## A table of elastic constant C44, elastic constant C12 and elastic constant C33 for crystals of space group P-6m2

Collected here are the elastic constant C44, elastic constant C12 and elastic constant C33 of 6 crystals of space group P-6m2, as obtained from rev-vdW-DF2 calculations in Quantum ESPRESSO 7.5. The mean atomic mass follows from the chemical formula alone and is not a result of the calculations.

```
crystal     mean atomic mass (u)  C44 (GPa)  C12 (GPa)  C33 (GPa)
WMoTe2Se2                 115.49      18.87         34      50.18
WMo3Te6Se2                116.27      18.57         32      51.75
TaWTe4                    145.86      16.30         33      41.93
GaP                        50.35       7.56         84      18.73
GaBAsN                     42.37       6.42        128      25.46
BSb                        66.28       6.22         80      22.21
```

At one end of the range lies WMo3Te6Se2, with an elastic constant C33 of 51.75 GPa. At the other lies GaP, with 18.73 GPa. In most cases, a crystal with a higher elastic constant C12 has a lower elastic constant C33. An exception to the tendency is found in WMoTe2Se2 and TaWTe4, where the elastic constant C12 is higher for WMoTe2Se2 (34 GPa versus 33 GPa) while the elastic constant C33 of WMoTe2Se2 is higher (50.18 GPa versus 41.93 GPa). Taken on their own, the 3 crystals that contain tellurium give a mean elastic constant C33 of 47.95 GPa, against 22.13 GPa for the rest.